### Ionisation energy, electron affinity and minimum direct gap of single layers

The table lists the ionisation energy, electron affinity and minimum direct gap of 8 single layers, calculated with PW91 in Quantum ESPRESSO. The geometries used here come from earlier relaxations with PBE.

| crystal | ionisation energy (eV) | electron affinity (eV) | minimum direct gap (eV) |
|---|---|---|---|
| TiSnF8 | 10.81 | 6.874 | 3.9 |
| SnPbF8 | 10.44 | 7.903 | 2.5 |
| HfSnS4 | 6.66 | 6.317 | 1.0 |
| ZrSnS4 | 6.64 | 6.353 | 0.8 |
| Hf2TiSe2S4 | 5.84 | 5.443 | 0.4 |
| HfTiSe4 | 5.58 | 5.416 | 0.2 |
| Sn2BrN | 5.49 | 4.791 | 0.8 |
| ZrTeSe | 4.95 | 4.879 | 0.7 |

The ionisation energy ranges from 4.95 eV for ZrTeSe to 10.81 eV for TiSnF8. Compared pair by pair, the crystal whose electron affinity is larger usually has the higher ionisation energy too. SnPbF8 and TiSnF8 run counter to this tendency. The electron affinity of SnPbF8 (7.903 eV) exceeds that of TiSnF8 (6.874 eV), whereas the ionisation energy of SnPbF8 (10.44 eV) is lower than that of TiSnF8 (10.81 eV). For the 3 entries that contain selenium, the mean ionisation energy comes to 5.46 eV. The other entries average 8.01 eV.